This section reports the volume per atom and density of 13 crystals that contain tungsten. The values were calculated with the unnamed code, using PBEsol. The mean atomic mass in the table is not a calculated result but follows from the chemical formula.

```
crystal   structure  volume per atom (Å³)  density (g/cm³)  mean atomic mass (u)
TiW7          P-4m2                15.877            17.45                166.84
AlRu8W3         R3m                14.618            13.13                115.59
IrWO4       P-42_1m                10.956            11.12                 73.34
W7Mo          Im-3m                15.637            18.36                172.85
WO2          rutile                10.929            10.93                 71.95
W3As4        I4/mmm                15.758            12.81                121.60
W3N          P6_322                13.064            17.97                141.38
Sr2CdWO6       I4/m                13.460             7.00                 56.75
TiRu2W       P4/mmm                14.313            12.58                108.46
Ta4W           I4/m                17.223            17.50                181.53
RuW            Cmmm                14.582            16.22                142.45
Zr4WSi5        R-3m                18.264             6.27                 68.92
WTeO6         Fm-3m                13.557             6.24                 50.93
```

In general, the density is higher where the mean atomic mass is higher. This does not hold for TiW7 compared with W3N. With a higher mean atomic mass, 166.84 u versus 141.38 u, TiW7 nonetheless has a lower density, 17.45 g/cm³ versus 17.97 g/cm³.